The values in the following table are maximum atomic spin moment and formation energy for 13 crystals of space group R-3m, all computed with PBE in VASP 6.6.1.

| crystal | max. spin moment of an atom (μB) | formation energy (eV/atom) |
|---|---|---|
| LaNdBi2 | 3.1 | -0.99 |
| Mn4Co11Ge5 | 3.1 | -0.21 |
| V2Mn2Fe11Ge5 | 2.7 | -0.17 |
| Fe4Ni3 | 2.6 | 0.03 |
| La2Mn5B2 | 2.5 | -0.05 |
| GaFe3Bi | 2.2 | 0.11 |
| BaFe12B6 | 2.1 | -0.17 |
| Cr3Al4C6 | 1.9 | 0.12 |
| Ca2Mn5Co12 | 1.3 | 0.12 |
| Li4FeCo3O8 | 1.0 | -1.52 |
| Co3BiO8 | 0.5 | -0.88 |
| HfV2Ni9 | 0.5 | -0.29 |
| YNi12B6 | 0.0 | -0.39 |

Sorting by maximum atomic spin moment does not bring the formation energies into any recognisable order.